**Crystals of space group F-43m, calculated densities of states near the Fermi level**

For 7 crystals of space group F-43m, the densities of states near the Fermi level were computed at the PBE level in CP2K and are listed here. Unlike the other columns, the mean atomic mass followed directly from the formula.

<table>
<tr><th>crystal</th><th>DOS within 0.2 eV of the Fermi level (states/eV per atom)</th><th>mean atomic mass (u)</th></tr>
<tr><td>HfPd5</td><td>0.71</td><td>118.43</td></tr>
<tr><td>TiInAgPd</td><td>0.66</td><td>94.24</td></tr>
<tr><td>LuNi4Sn</td><td>0.90</td><td>88.08</td></tr>
<tr><td>AlCu2Au</td><td>0.27</td><td>87.76</td></tr>
<tr><td>TiGaAgPd</td><td>0.62</td><td>82.97</td></tr>
<tr><td>TiAlAgPd</td><td>0.60</td><td>72.28</td></tr>
<tr><td>CaLiSn2</td><td>0.48</td><td>71.11</td></tr>
</table>

The density of states near the Fermi level ranged from 0.27 states/eV per atom for AlCu2Au to 0.90 states/eV per atom for LuNi4Sn. On the whole, the mean atomic mass tended to be higher where the density of states near the Fermi level was higher.

Comparing TiAlAgPd with AlCu2Au gave an exception. TiAlAgPd had a higher density of states near the Fermi level, 0.60 states/eV per atom against 0.27 states/eV per atom, and still a mean atomic mass that was lower, 72.28 u against 87.76 u. Along TiAlAgPd 0.60 states/eV per atom, TiGaAgPd 0.62 states/eV per atom, TiInAgPd 0.66 states/eV per atom, with one element stepping down its group, each step raised the density of states near the Fermi level.